## Gap between filled and empty levels and outward shift of the neighbours of point defects in crystals that contain carbon

Calculated values, GFN1-xTB in tblite: gap between filled and empty levels and outward shift of the neighbours for 9 point defects in crystals that contain carbon, one row per crystal.

| crystal | crystal structure | defect | gap between filled and empty levels (eV) | mean outward shift of neighbours (Å) |
|---|---|---|---|---|
| Si7SnC8 | Cm | Si vacancy (site 5 of 7), cell of 31 atoms | 0.089 | 0.29 |
| Si4GeC5 | R3m | Si vacancy (site 3 of 4), cell of 39 atoms | 0.097 | 0.28 |
| GeC | P-6m2 | Ge vacancy, cell of 35 atoms | 0.114 | 0.23 |
| Si3SnC4 | P-43m | Si vacancy, cell of 31 atoms | 0.000 | 0.20 |
| Si6Ge5C | Pmm2 | C vacancy, cell of 47 atoms | 0.000 | 0.04 |
| TiSi4C5 | R3m | C vacancy (site 5 of 5), cell of 39 atoms | 0.000 | −0.06 |
| Si5SnC6 | P3m1 | C vacancy (site 6 of 6), cell of 35 atoms | 0.000 | −0.19 |
| SiC | P6_3mc | C-on-Si antisite (site 1 of 2), +4.5% biaxial strain in the (0001) plane, cell of 32 atoms | 2.358 | −0.24 |
| Si4SnC5 | P3m1 | C-on-Si antisite (site 2 of 4), cell of 40 atoms | 1.577 | −0.25 |

I find no clear relation between the gap between filled and empty levels and the outward shift of the neighbours in this table.